# Computed density, volume per atom and minimum optical phonon frequency of crystals that contain sulfur

For each of 11 crystals that contain sulfur, the density, volume per atom and minimum optical phonon frequency were calculated with vdW-DF-cx in SIESTA 5.4.2 and entered in the table below.

| crystal | density (g/cm³) | volume per atom (Å³) | min. optical phonon at Γ (cm⁻¹) |
|---|---|---|---|
| VS2 (CdI2 type) | 3.8 | 16.56 | 245.34 |
| SnS2 (CdI2 type) | 4.5 | 22.70 | 198.72 |
| NaCrS2 (R-3m) | 3.3 | 17.68 | 166.21 |
| ZrS2 (CdI2 type) | 4.0 | 21.76 | 156.12 |
| ZrS2 (fluorite) | 4.3 | 20.08 | 151.99 |
| ZnAl2S4 (spinel) | 3.2 | 18.18 | 112.58 |
| Sb2S3 (R-3m) | 4.7 | 24.06 | 62.24 |
| CdSn2Se2S (P3m1) | 6.0 | 24.84 | 61.71 |
| CrWSe2S2 (P3m1) | 7.0 | 18.22 | 32.42 |
| LaBiS2O (P4/nmm) | 6.3 | 22.71 | 28.83 |
| InS (P6_3/mmc) | 4.6 | 26.37 | 27.69 |

Sorting the table by minimum optical phonon frequency shows the density decreasing for the most part. SnS2 and ZnAl2S4 do not fit the pattern. With 198.72 cm⁻¹, SnS2 has a higher minimum optical phonon frequency than ZnAl2S4 with 112.58 cm⁻¹, yet the density of SnS2 (4.5 g/cm³) is higher than that of ZnAl2S4 (3.2 g/cm³). A further exception is CdSn2Se2S: its minimum optical phonon frequency of 61.71 cm⁻¹ is higher than the 27.69 cm⁻¹ of InS, yet its density of 6.0 g/cm³ is higher than the 4.6 g/cm³ of InS. The density ranges from 3.2 g/cm³ for ZnAl2S4 to 7.0 g/cm³ for CrWSe2S2.